# The distance to the site's neighbours, substitution energy and change in volume per atom of point defects in crystals that contain tellurium, as calculated

Listed below are 18 point defects in crystals that contain tellurium with their distance to the site's neighbours, substitution energy and change in volume per atom. All values were calculated with r2SCAN+rVV10 in the unnamed plane-wave code.

<table>
<tr><th>crystal</th><th>crystal structure</th><th>defect</th><th>mean distance to neighbours (Å)</th><th>substitution energy (eV)</th><th>change in volume (%)</th></tr>
<tr><td>SiTe2</td><td>CdI2 type</td><td>Mn-doped, cell of 27 atoms</td><td>2.6855</td><td>−1.4</td><td>−0.01</td></tr>
<tr><td>Ta2MoTe2Se4</td><td>P3m1</td><td>Cl-doped, cell of 36 atoms</td><td>2.4696</td><td>−0.8</td><td>−2.35</td></tr>
<tr><td>Pb6Te2Se3S</td><td>P3m1</td><td>Li-doped, cell of 36 atoms</td><td>2.9743</td><td>−0.3</td><td>−1.96</td></tr>
<tr><td>Ge3Bi2Te6</td><td>R3m</td><td>Se-doped, cell of 33 atoms</td><td>3.1372</td><td>−0.3</td><td>−0.81</td></tr>
<tr><td>WTe2</td><td>P6_3/mmc</td><td>Cl-doped, cell of 24 atoms</td><td>2.4943</td><td>−0.2</td><td>−1.26</td></tr>
<tr><td>NbMoTe2Se2</td><td>P-6m2</td><td>Ta-doped, cell of 24 atoms</td><td>2.5961</td><td>0.1</td><td>0.18</td></tr>
<tr><td>SiBi4Te7</td><td>P-3m1</td><td>Sb-doped, cell of 48 atoms</td><td>3.1298</td><td>0.3</td><td>−0.16</td></tr>
<tr><td>HgTe</td><td>zinc blende</td><td>Co-doped, cell of 32 atoms</td><td>2.5834</td><td>0.4</td><td>−1.93</td></tr>
<tr><td>Mo3Te4</td><td>R-3</td><td>Mn-doped, cell of 28 atoms</td><td>2.6567</td><td>0.5</td><td>−1.24</td></tr>
<tr><td>Bi4Te3</td><td>R-3m</td><td>P-doped, cell of 28 atoms</td><td>2.7496</td><td>0.9</td><td>−1.95</td></tr>
<tr><td>Mg2InAgTe4</td><td>I-42m</td><td>Cd-doped, cell of 40 atoms</td><td>2.8119</td><td>0.9</td><td>−0.18</td></tr>
<tr><td>In2Te3</td><td>R-3m</td><td>P-doped, cell of 35 atoms</td><td>3.0436</td><td>1.0</td><td>3.60</td></tr>
<tr><td>WMo3Te5S3</td><td>Cm</td><td>Cl-doped, cell of 24 atoms</td><td>2.4975</td><td>1.0</td><td>0.36</td></tr>
<tr><td>Ga2TeS2</td><td>I4_1md</td><td>I-doped, cell of 30 atoms</td><td>2.6649</td><td>1.1</td><td>1.65</td></tr>
<tr><td>PtTe2</td><td>CdI2 type</td><td>Fe-doped, cell of 27 atoms</td><td>2.5618</td><td>1.2</td><td>−1.77</td></tr>
<tr><td>Ag2HgGeTe3S</td><td>Cm</td><td>As-doped, cell of 32 atoms</td><td>2.4754</td><td>1.2</td><td>0.59</td></tr>
<tr><td>WMo2Te4Se2</td><td>P-6m2</td><td>Bi-doped, cell of 36 atoms</td><td>2.8621</td><td>1.4</td><td>0.10</td></tr>
<tr><td>WMoTeSe3</td><td>Cm</td><td>Sb-doped, cell of 24 atoms</td><td>2.7498</td><td>2.1</td><td>0.84</td></tr>
</table>

The largest distance to the site's neighbours in the table is found for Se-doped Ge3Bi2Te6 (3.1372 Å), and the smallest for Cl-doped Ta2MoTe2Se4 (2.4696 Å). In this table, the distance to the site's neighbours does not follow the change in volume per atom in any clear way. The mean distance to the site's neighbours is 3.0055 Å among the 3 crystals that contain bismuth and 2.6751 Å among the others.